The table below collects the minimum optical phonon frequency, transverse speed of sound and Poisson's ratio of 9 crystals of space group Cmm2, all of them calculated with r2SCAN in the unnamed plane-wave code.

```
crystal,min. optical phonon at Γ (cm⁻¹),transverse speed of sound (km/s),Poisson's ratio
Zn2Cd3Hg3Se8,18.4,1.6,0.355
Mg3Zn2Hg3Se8,19.6,1.8,0.347
BaZrAg2Te4,27.4,1.3,0.299
BeCd3Se2S2,49.9,2.1,0.339
GaIn3Sb2P2,50.9,2.4,0.276
TiTaW2,71.6,2.1,0.368
SiGePb2O8,85.1,3.3,0.303
TaNbW2,90.3,2.4,0.341
TaNbMo2,97.7,2.6,0.342
```

Of the crystals listed, TaNbMo2 has the highest minimum optical phonon frequency, 97.7 cm⁻¹, and Zn2Cd3Hg3Se8 the lowest, at 18.4 cm⁻¹. A tendency can be seen between the two properties, in that a higher transverse speed of sound usually comes with a higher minimum optical phonon frequency. A departure from this tendency is seen for Zn2Cd3Hg3Se8 and BaZrAg2Te4. Of the two, Zn2Cd3Hg3Se8 has the higher transverse speed of sound, 1.6 km/s compared with 1.3 km/s, whereas its minimum optical phonon frequency, 18.4 cm⁻¹, is lower than the 27.4 cm⁻¹ of BaZrAg2Te4. Among the 3 crystals that contain tantalum, the minimum optical phonon frequency is 86.5 cm⁻¹ on average, while the remaining crystals give a mean of 41.9 cm⁻¹.